The table lists the effective electron mass, mean nearest-neighbour distance and effective hole mass of 7 crystals that contain nitrogen, calculated with PBE in CP2K 2026.2.

```
crystal     structure  electron mass (mₑ)  mean nearest-neighbour distance (Å)  hole mass (mₑ)
KNO3              R3m                2.62                               1.5983           3.816
YAl2N3             Cm                0.28                               1.9569           2.635
Hf3Sn3N8          P-6                0.32                               2.0438           1.264
Sc2AlInN4        P3m1                0.26                               2.0383           0.608
B4AsN3          P-43m                0.35                               1.6994           0.395
InBN2            P3m1                0.16                               1.7208           0.336
ScGa3In4N8         Pm                0.08                               2.0456           0.259
```

The mean nearest-neighbour distance ranges from 1.5983 Å for KNO3 to 2.0456 Å for ScGa3In4N8. The mean nearest-neighbour distance and the effective electron mass tend to move in opposite directions across the table. The tendency does not hold for Hf3Sn3N8 and InBN2. Although Hf3Sn3N8 has a larger effective electron mass (0.32 mₑ, against 0.16 mₑ for InBN2), its mean nearest-neighbour distance of 2.0438 Å is larger than the 1.7208 Å of InBN2.